Density, minimum direct gap and volume per atom across crystals that contain oxygen

Below are density, minimum direct gap and volume per atom of 13 crystals that contain oxygen, calculated with rev-vdW-DF2 using CP2K 2026.2.

\begin{tabular}{lrrr}
\hline
crystal & density (g/cm³) & minimum direct gap (eV) & volume per atom (Å³) \\
\hline
SiGeO4 (Cmmm) & 5.2 & 2.8 & 8.791 \\
TiO2 (Pbcn) & 4.3 & 2.6 & 10.364 \\
TiO2 (P4\_2/mnm) & 4.2 & 1.8 & 10.510 \\
ZrO2 (P4\_2/nmc) & 6.0 & 4.1 & 11.441 \\
Hf3GeO8 (Cmmm) & 8.7 & 2.4 & 11.709 \\
SrTiO3 (Amm2) & 5.0 & 2.4 & 12.162 \\
V2O5 (Pmmn) & 3.4 & 2.0 & 12.775 \\
MoO3 (Pnma) & 4.6 & 2.6 & 12.856 \\
VIn2PO8 (Amm2) & 4.6 & 2.7 & 13.116 \\
BaTiO3 (P4mm) & 5.9 & 2.2 & 13.235 \\
SiO2 (P6\_422) & 2.4 & 5.5 & 13.832 \\
GeO2 (P6\_422) & 3.5 & 2.9 & 16.663 \\
SnO2 (P6\_422) & 3.6 & 1.8 & 23.007 \\
\hline
\end{tabular}

In this set, the density shows no clear trend with the minimum direct gap. In the series SiO2 5.5 eV, GeO2 2.9 eV, SnO2 1.8 eV, the minimum direct gap decreases with every step down the group.